# Calculated formation energies of crystals of three elements

For 15 crystals of three elements, the table reports formation energies as obtained from calculations with PBEsol. These calculations were carried out in GPAW. Unlike the other columns, the mean atomic mass comes from the formula alone.

```
crystal	structure	mean atomic mass (u)	formation energy (eV/atom)
GeSn3Pb4	P-43m	157.2	0.205
Zr3Hf4Sn	Pmm2	138.3	-0.116
LuIr3B2	P6/mmm	128.9	-0.658
IrTeS	Cm	117.3	-0.315
TaNbRu6	P4/mmm	110.0	-0.150
ZrPtSi2	Pmc2_1	85.6	-0.654
ZrHf3N4	Pm-3m	85.3	-1.912
Hf5N5O2	C2/m	82.9	-2.195
Zn4Te3O	Cm	82.5	-0.476
TiPdGe2	Pmn2_1	74.9	-0.453
TaAlCo4	F-43m	73.9	-0.275
Ga3InB	Pm-3m	67.0	0.378
Zn4Se3S	Cm	66.3	-0.697
GaInP2	P-4m2	61.6	-0.284
ZnGeS2	R-3m	50.5	-0.415
```

Knowing the formation energy of a crystal in this table says little about its mean atomic mass. Ga3InB shows the highest formation energy in the table, with 0.378 eV/atom. Hf5N5O2 lies at the other end, with -2.195 eV/atom. A mean formation energy of -1.408 eV/atom is found for the 3 crystals that contain hafnium. The other crystals give a mean of -0.316 eV/atom. LuIr3B2 and ZrPtSi2 have nearly the same formation energy, -0.658 eV/atom and -0.654 eV/atom. Their mean atomic masses differ clearly, at 128.9 u and 85.6 u.